# Distance to the site's neighbours and change in volume per atom in point defects in crystals that contain bismuth

The distance to the site's neighbours and change in volume per atom of 10 point defects in crystals that contain bismuth were calculated with PBE+D3(BJ), using VASP, and are collected in the table.

| crystal | crystal structure | defect | mean distance to neighbours (Å) | change in volume (%) |
|---|---|---|---|---|
| YBiTe3 | R3m | 8.33% I, +0.8% biaxial strain in the (0001) plane | 3.36 | 0.7 |
| Bi2Se3 | R-3m | 8.33% Cl | 3.12 | 1.1 |
| BiSbTe2Se | R3m | 25% Sn | 3.09 | −0.4 |
| BiBr3 | P-31m | 8.33% Te | 3.04 | −0.6 |
| BiSbTe2 | P3m1 | Pb-doped, cell of 36 atoms | 3.03 | 0.5 |
| MnBi2Te4 | R-3m | I-doped, cell of 28 atoms | 3.00 | 0.2 |
| BiSe | P-3m1 | 5.56% Sb | 2.92 | −0.2 |
| Bi3Se4 | R-3m | 25% P | 2.91 | −4.6 |
| BiSb3Te4S2 | R3m | Se-doped, cell of 30 atoms | 2.90 | 0.7 |
| VBiC2 | P3m1 | 25% Zr | 2.22 | 5.9 |

In this set, change in volume per atom and distance to the site's neighbours do not appear to be related in any clear way. The distance to the site's neighbours ranges from 2.22 Å for VBiC2 with 25% Zr to 3.36 Å for YBiTe3 with 8.33% I.